Density of states near the Fermi level and maximum atomic spin moment across crystals of space group R-3m

The table lists density of states near the Fermi level and maximum atomic spin moment for 9 crystals of space group R-3m, all computed with PBEsol in FLEUR. The structures were relaxed with PBE beforehand.

```
crystal    DOS within 0.2 eV of the Fermi level (states/eV per atom)  max. spin moment of an atom (μB)
Fe4Co                                                           0.57                              2.60
Fe4Pt                                                           0.75                              2.74
FePt                                                            0.84                              2.94
FeNi                                                            0.92                              2.58
V2GaAg4Si                                                       0.95                              2.20
MnCu                                                            1.06                              2.54
Zr2FeCo3                                                        1.09                              1.91
Zr2Co3Ni                                                        1.25                              0.42
CoRh                                                            1.50                              1.91
```

A larger maximum atomic spin moment usually goes with a lower density of states near the Fermi level. FePt and Fe4Co go against this: FePt has the larger maximum atomic spin moment (2.94 μB vs 2.60 μB), yet its density of states near the Fermi level is higher (0.84 states/eV per atom vs 0.57 states/eV per atom).